Calculated band gap and lattice parameter a across crystals of space group P4/nmm that contain fluorine

Calculations with LAK in VASP 6.6.1 supply the band gap and lattice parameter a of the 7 crystals of space group P4/nmm that contain fluorine gathered in the following table. Only the mean atomic mass was not calculated, since it follows directly from the formula.

```
crystal  band gap (eV)  mean atomic mass (u)  a (Å)
LaOF               4.7                  58.0  4.011
PbClF              4.0                  87.2  4.148
PbIF               2.3                 117.7  4.271
BaZnNF             2.1                  58.9  3.822
BaZnPF             1.1                  63.2  4.179
BaZnAsF            0.8                  74.2  4.282
BaZnSbF            0.0                  85.9  4.518
```

At the top of the range in lattice parameter a stands BaZnSbF with 4.518 Å, while BaZnNF, with 3.822 Å, sits at the bottom. As a rule, the lattice parameter a tends to be smaller where the band gap is larger.

Against this tendency, PbClF has a larger band gap than BaZnNF (4.0 eV against 2.1 eV) but a larger lattice parameter a (4.148 Å against 3.822 Å). Going down the group in the series BaZnNF 3.822 Å, BaZnPF 4.179 Å, BaZnAsF 4.282 Å, BaZnSbF 4.518 Å, the lattice parameter a increases throughout.

As with any calculations of this type, they do not establish that all of these crystals can be made, and some exist only on paper.